Films with (110) faces that contain oxygen and their electron affinity, band gap and ionisation energy

The table lists the electron affinity, band gap and ionisation energy of 8 films with (110) faces that contain oxygen. All values were calculated with HSE06@PBE in GPAW. The geometries come from an earlier relaxation with r2SCAN.

```
crystal	crystal structure	film	electron affinity (eV)	band gap (eV)	ionisation energy (eV)
NaSbO2(110)	C2/c	9.2 Å	1.94	2.8	4.7
HfO2(110)	I4_1/amd	5.6 Å	2.42	5.5	7.9
Ba2YNbO6(110)	Fm-3m	8.9 Å	2.67	3.8	6.5
Sr2HfSiO6(110)	Fm-3m	10.9 Å	3.43	2.9	6.3
TaAlO4(110)	I4_1md	6.9 Å	3.78	5.4	9.2
Zn3SO2(110)	Cmc2_1	15.3 Å	4.43	3.1	7.5
HfSnO4(110)	I4_1md	7.2 Å	4.96	4.0	9.0
TaRhO4(110)	I4_1md	9.5 Å	5.34	2.2	7.5
```

In most cases, a higher ionisation energy comes with a larger band gap. TaRhO4(110) and Sr2HfSiO6(110) go against this trend. TaRhO4(110) has the higher ionisation energy of the two, 7.5 eV against 6.3 eV. Yet its band gap is smaller: 2.2 eV against 2.9 eV. The band gap ranges from 2.2 eV for TaRhO4(110) to 5.5 eV for HfO2(110).